The table lists the calculated maximum zone-centre phonon frequency without LO shift, mean nearest-neighbour distance and effective electron mass of 10 crystals of three elements, obtained with PBE+D3(BJ) in the unnamed code.

```
crystal	structure	max. phonon at Γ, no LO shift (cm⁻¹)	mean nearest-neighbour distance (Å)	electron mass (mₑ)
AlB3N4	Imm2	1523.0	1.50	0.681
LiPO2	P3m1	961.7	1.81	1.209
NbSbC2	R3m	694.6	2.09	0.402
AlCuSe2	R-3m	378.1	2.33	0.351
W2SeS3	P3m1	432.3	2.43	0.499
Ga2TeSe	P3m1	288.1	2.51	0.091
Al2SbAs	P3m1	359.7	2.51	0.110
MoTeS	R3m	410.4	2.52	0.493
ZrSeS	P3m1	309.2	2.60	0.518
ScSbTe3	P3m1	293.8	2.83	1.565
```

As a tendency, a lower maximum zone-centre phonon frequency without LO shift is found together with a larger mean nearest-neighbour distance. Compared with Ga2TeSe, ZrSeS has the larger mean nearest-neighbour distance (2.60 Å against 2.51 Å), yet its maximum zone-centre phonon frequency without LO shift is higher, at 309.2 cm⁻¹ against 288.1 cm⁻¹. The 4 crystals that contain selenium have a mean maximum zone-centre phonon frequency without LO shift of 351.9 cm⁻¹, the others one of 707.2 cm⁻¹.